# Calculated effective hole mass and minimum direct gap of crystals of three elements

This table gives calculated values of effective hole mass and minimum direct gap for 15 crystals of three elements. The calculations were done with RPBE in VASP. These calculations start from crystal structures that had been relaxed with another method, namely PBEsol. The mean atomic mass is included for comparison. It follows from the formula rather than from the calculations.

```
crystal                hole mass (mₑ)  minimum direct gap (eV)  mean atomic mass (u)
Al4SiO8 (C2/m)                   4.50                     4.73                    20
MgSiN2 (Pna2_1)                  1.43                     4.62                    20
LiAgCl2 (P4/mmm)                 0.66                     3.90                    46
AlBiO3 (R3c)                     1.62                     3.11                    57
YAlN2 (P3m1)                     1.78                     2.66                    36
Al3As2P (Cmc2_1)                 0.36                     2.07                    44
In2TeS (Pmn2_1)                  0.41                     1.25                    97
Ga2BP3 (Imm2)                    0.25                     1.18                    41
HfNiSi (half-Heusler)            0.68                     1.15                    88
SiSnSe4 (C2)                     1.03                     1.11                    77
BaCa2As2 (Cmc2_1)                0.40                     0.96                    73
Y2Ge2Te5 (P-3m1)                 0.50                     0.94                   107
BaInAs (P3m1)                    0.25                     0.83                   109
PtGeO3 (Cc)                      1.86                     0.75                    63
Zn2HgSe3 (Imm2)                  0.15                     0.54                    95
```

The mean atomic mass and the minimum direct gap tend to move in opposite directions in this table, although not without exception. Compare In2TeS with PtGeO3. Although In2TeS has the higher mean atomic mass of the two (97 u and 63 u), its minimum direct gap of 1.25 eV is larger than the 0.75 eV of PtGeO3.

We see this again for AlBiO3 and Ga2BP3. Here AlBiO3 has the higher mean atomic mass, 57 u compared with 41 u for Ga2BP3. Even so, its minimum direct gap is larger, at 3.11 eV as opposed to 1.18 eV. The largest minimum direct gap in this table is that of Al4SiO8, 4.73 eV, while the smallest is that of Zn2HgSe3, 0.54 eV.